## Volume per atom, formation energy and band gap for a set of crystals that contain selenium

The table below lists the volume per atom, formation energy and band gap of 10 crystals that contain selenium, all calculated with PBE+D3(BJ) in CP2K 2026.2.

| crystal | structure | volume per atom (Å³) | formation energy (eV/atom) | band gap (eV) |
|---|---|---|---|---|
| Cu6Te2Se3S | P3m1 | 20.57 | -0.05 | 0.0 |
| AlGaIn2Se6 | R3 | 23.42 | -0.55 | 0.0 |
| AgAuSe | Fddd | 22.37 | 0.07 | 0.0 |
| SbAsTe2Se | R3m | 27.65 | -0.12 | 0.3 |
| Cd6Te4SeS | P3 | 32.12 | -0.52 | 0.4 |
| Bi4Sb4Te5SeS6 | Pm | 28.09 | -0.22 | 0.5 |
| MgZn5Te3Se3 | P3m1 | 26.35 | -0.63 | 0.7 |
| Cd2SeS | Cc | 27.26 | -0.61 | 0.8 |
| Sb2SeSI2 | Pmn2_1 | 30.24 | -0.50 | 1.4 |
| Mg3SeS2 | I-4m2 | 24.00 | -1.34 | 2.8 |

The formation energy ranges from -1.34 eV/atom for Mg3SeS2 to 0.07 eV/atom for AgAuSe. On the whole, the band gap is smaller where the formation energy is higher, although the trend is not strict. Not every pair follows this pattern. Although Bi4Sb4Te5SeS6 has a higher formation energy than AlGaIn2Se6, -0.22 eV/atom versus -0.55 eV/atom, its band gap of 0.5 eV is larger than that of AlGaIn2Se6, which is 0.0 eV.